Below are net spin moments per atom of 15 crystals that contain lead. None of the values is measured. They were computed in SIESTA with PBE. Structure relaxation used a different method: PBEsol. Mean atomic mass is derived from the formula. It is not an output of the calculations.

```
crystal     structure  net moment per atom (μB)  mean atomic mass (u)
MnPb            P2_13                     1.636                   131
Y2MnCoPb2       P-4m2                     0.735                   118
Y2MnIrPb2       P-4m2                     0.646                   140
TaMnSi2Pb2       C2/m                     0.559                   118
TaFePb2O6       Fm-3m                     0.500                    75
Co3NiSiPb        P3m1                     0.451                    78
FePdSnPb3          C2                     0.390                   150
FePdSn2Pb2         C2                     0.348                   136
CaRuPbBiO6      F-43m                     0.300                    65
FePdSn3Pb          C2                     0.298                   121
Sr2RuPbO6      P4/mmm                     0.253                    58
ZnCoPb2O4      P4/mmm                     0.253                    75
ZrTi2PbO6       I-42m                     0.153                    49
MgCoPb2O4      P4/mmm                     0.080                    70
HfTi2PbO6      P4/mmm                     0.000                    58
```

No crystal here exceeds MnPb in net spin moment per atom, at 1.636 μB. None falls below HfTi2PbO6, at 0.000 μB. The mean atomic mass and the net spin moment per atom tend to rise together. Crystals with a higher mean atomic mass mostly have a larger net spin moment per atom. FePdSnPb3 and Y2MnCoPb2 form an exception. FePdSnPb3 has a higher mean atomic mass (150 u against 118 u). Its net spin moment per atom is smaller all the same (0.390 μB against 0.735 μB). FePdSn3Pb and TaFePb2O6 form another exception. FePdSn3Pb has the higher mean atomic mass, at 121 u against 75 u. Yet its net spin moment per atom is smaller, at 0.298 μB against 0.500 μB. Split the table by whether the crystals contain manganese. The 4 that do average 0.894 μB in net spin moment per atom. The rest average 0.275 μB.